Listed below are 20 crystals that contain aluminium with their mean nearest-neighbour distance and elastic constant C44. All values were calculated with MACE-MPA-0, using MACE.

| crystal | structure | mean nearest-neighbour distance (Å) | C44 (GPa) |
|---|---|---|---|
| ZnAl2SnO6 | P-6m2 | 1.97 | 46 |
| Zn2AlInO5 | P6_3/mmc | 1.98 | 43 |
| Y2ScAlO6 | P4/mmm | 2.05 | 88 |
| SrAl2PbO6 | P4/mmm | 2.07 | 68 |
| KHf2AlO6 | Fm-3m | 2.23 | 43 |
| Th2AlH4 | I4/mcm | 2.24 | 59 |
| Al5Sb2P3 | R3m | 2.45 | 30 |
| Zr4AlCdC2 | P-6m2 | 2.51 | 52 |
| HfAlNi6 | P4/mmm | 2.53 | 121 |
| AlInAs2 | P-4m2 | 2.54 | 39 |
| AlCu2Ru | P4/mmm | 2.57 | 85 |
| Al7Pd3 | Im-3m | 2.57 | 34 |
| AlCu2Mo | P4/mmm | 2.57 | 113 |
| AlCu5Au2 | I4/mmm | 2.58 | 77 |
| Cr2AlGe | P6_3/mmc | 2.59 | 33 |
| Li4AlAgPd2 | R-3m | 2.59 | 12 |
| TiAlCoPt | P4mm | 2.59 | 83 |
| AlCoMo2 | F-43m | 2.63 | 76 |
| TaAlIr2 | P4/mmm | 2.66 | 126 |
| Al2Cu2Ag2Au3 | P3m1 | 2.66 | 7 |

The elastic constant C44 and the mean nearest-neighbour distance appear unrelated across this table.